This table contains distance to the site's neighbours and change in volume per atom of 17 phosphorus-doped crystals. The values come from PBE calculations run in the unnamed plane-wave code.

| crystal | crystal structure | defect | mean distance to neighbours (Å) | change in volume (%) |
|---|---|---|---|---|
| NaFeO2 | R-3m | P-doped, cell of 28 atoms | 2.2590 | 4.6 |
| NaNbO3 | R3c | P-doped, cell of 30 atoms | 2.4327 | 4.5 |
| SiC | P6_3mc | P-doped, cell of 32 atoms | 2.1805 | 3.8 |
| ZnSiCS | R3m | P-doped, cell of 28 atoms | 2.1461 | 3.7 |
| HfN | rock salt | P-doped, cell of 32 atoms | 2.4306 | 3.4 |
| ZrHfN2 | P-1 | P-doped, cell of 32 atoms | 2.4524 | 3.3 |
| Re2C | P6_3/mmc | P-doped, cell of 24 atoms | 2.2781 | 2.9 |
| C | diamond | P-doped, cell of 54 atoms | 1.7073 | 2.9 |
| TaNbC | C2/m | P-doped, +1.5% biaxial strain in the (11-20) plane, cell of 24 atoms | 2.3449 | 1.6 |
| SiGe11 | Cm | P-doped, cell of 24 atoms | 2.4640 | 0.2 |
| SiGe | P3m1 | P-doped, cell of 24 atoms | 2.4184 | -0.1 |
| Si5GeC4 | Imm2 | P-doped, cell of 30 atoms | 1.8260 | -0.5 |
| Si10GeC | Cm | P-doped, cell of 36 atoms | 2.3779 | -0.5 |
| Si14GeC | P-42m | P-doped, cell of 32 atoms | 1.9795 | -0.6 |
| CdHgTeS | R3m | P-doped, cell of 28 atoms | 2.5091 | -0.6 |
| GeC | wurtzite | P-doped, cell of 48 atoms | 1.8488 | -0.6 |
| Cd2HgTe2Se | Imm2 | P-doped, cell of 30 atoms | 2.5112 | -2.6 |

P-doped NaFeO2 has the largest change in volume per atom, at 4.6 %. P-doped Cd2HgTe2Se has the smallest, at -2.6 %. Distance to the site's neighbours and change in volume per atom show no consistent connection in these data. Similar distance to the site's neighbours does not imply similar change in volume per atom: P-doped NaNbO3 (2.4327 Å, 4.5 %) and P-doped SiGe11 (2.4640 Å, 0.2 %) are an example.